The data set covers 8 crystals that contain sodium. For each of them the table gives the mean nearest-neighbour distance and minimum direct gap, calculated with rev-vdW-DF2 in CP2K 2026.2.

```
crystal           mean nearest-neighbour distance (Å)  minimum direct gap (eV)
NaF (rock salt)                                 2.324                    6.199
NaCl (rock salt)                                2.828                    5.015
Na4H3F (Pm-3m)                                  2.392                    4.857
NaH (rock salt)                                 2.407                    4.714
NaBr (rock salt)                                2.974                    4.039
Na4HgP2 (R-3m)                                  2.729                    0.986
NaSrSb (P-62m)                                  3.259                    0.951
NaSrAs (P-62m)                                  3.082                    0.801
```

Of all the crystals here, NaF has the largest minimum direct gap (6.199 eV) and NaSrAs the smallest minimum direct gap (0.801 eV). I see a tendency for crystals with a larger minimum direct gap to have a smaller mean nearest-neighbour distance, with some exceptions. NaCl has a larger minimum direct gap than NaH (5.015 eV against 4.714 eV), yet its mean nearest-neighbour distance is larger (2.828 Å against 2.407 Å). The minimum direct gap falls at each step along NaF 6.199 eV, NaCl 5.015 eV, NaBr 4.039 eV, where one element moves down its group.